# Calculated elastic constant C44, elastic constant C13 and lattice parameter a for crystals of space group P-3m1 that contain nitrogen

We ran PET-MAD-S 1.6+D3(BJ) calculations in UPET on 7 crystals of space group P-3m1 that contain nitrogen, and what you see in the table are the resulting elastic constant C44, elastic constant C13 and lattice parameter a.

<table>
<tr><th>crystal</th><th>C44 (GPa)</th><th>C13 (GPa)</th><th>a (Å)</th></tr>
<tr><td>Sc2AlN3</td><td>165</td><td>88.3</td><td>3.06</td></tr>
<tr><td>Sc2GaN3</td><td>112</td><td>105.5</td><td>3.11</td></tr>
<tr><td>YGa2N3</td><td>98</td><td>97.9</td><td>3.17</td></tr>
<tr><td>Sc2InN3</td><td>114</td><td>94.1</td><td>3.21</td></tr>
<tr><td>YSc2N3</td><td>154</td><td>76.0</td><td>3.26</td></tr>
<tr><td>YIn2N3</td><td>87</td><td>87.3</td><td>3.35</td></tr>
<tr><td>Ca2NF</td><td>16</td><td>20.0</td><td>3.42</td></tr>
</table>

The lattice parameter a spans from 3.06 Å for Sc2AlN3 up to 3.42 Å for Ca2NF. If you sort by elastic constant C13, the lattice parameter a mostly goes down, so a higher elastic constant C13 tends to come with a smaller lattice parameter a. Against the trend, YGa2N3 has a higher elastic constant C13 than Sc2AlN3, 97.9 GPa against 88.3 GPa, and a lattice parameter a that is larger, 3.17 Å against 3.06 Å. In the series Sc2AlN3 3.06 Å, Sc2GaN3 3.11 Å, Sc2InN3 3.21 Å, one element is swapped for the next one down its group, and the lattice parameter a increases at each step. The 4 crystals that contain scandium have a mean lattice parameter a of 3.16 Å, and the rest have one of 3.31 Å.